Volume per atom, maximum atomic spin moment, density and formation energy of crystals of four elements: calculated values

This table gathers volume per atom, maximum atomic spin moment, density and formation energy for 7 crystals of four elements. All of them came from r2SCAN calculations run in the unnamed code.

```json
[
  {"crystal": "Fe5Ni2Pd2Pt (P4mm)", "volume per atom (Å³)": 12.795, "max. spin moment of an atom (μB)": 3.228, "density (g/cm³)": 10.44, "formation energy (eV/atom)": -0.13},
  {"crystal": "TaGaCu4O8 (I-4m2)", "volume per atom (Å³)": 11.431, "max. spin moment of an atom (μB)": 0.671, "density (g/cm³)": 6.57, "formation energy (eV/atom)": -1.47},
  {"crystal": "ZnCuGe2O6 (R3)", "volume per atom (Å³)": 9.808, "max. spin moment of an atom (μB)": 0.684, "density (g/cm³)": 6.27, "formation energy (eV/atom)": -1.51},
  {"crystal": "Ba2LaRuO6 (R-3)", "volume per atom (Å³)": 15.688, "max. spin moment of an atom (μB)": 1.631, "density (g/cm³)": 6.46, "formation energy (eV/atom)": -2.65},
  {"crystal": "Sr3ZrRuO7 (I4mm)", "volume per atom (Å³)": 14.074, "max. spin moment of an atom (μB)": 1.224, "density (g/cm³)": 5.58, "formation energy (eV/atom)": -2.82},
  {"crystal": "GdY3Ga4O12 (Pm)", "volume per atom (Å³)": 11.041, "max. spin moment of an atom (μB)": 6.920, "density (g/cm³)": 6.73, "formation energy (eV/atom)": -2.99},
  {"crystal": "Hf2TiNbO8 (C2/m)", "volume per atom (Å³)": 11.983, "max. spin moment of an atom (μB)": 0.634, "density (g/cm³)": 7.23, "formation energy (eV/atom)": -3.37}
]
```

The largest volume per atom belonged to Ba2LaRuO6 (15.688 Å³), the smallest to ZnCuGe2O6 (9.808 Å³). No clear link between the maximum atomic spin moment and the volume per atom emerged from these values.

Not all of these crystals were necessarily makeable, and calculations like these could not tell. Some existed only on paper.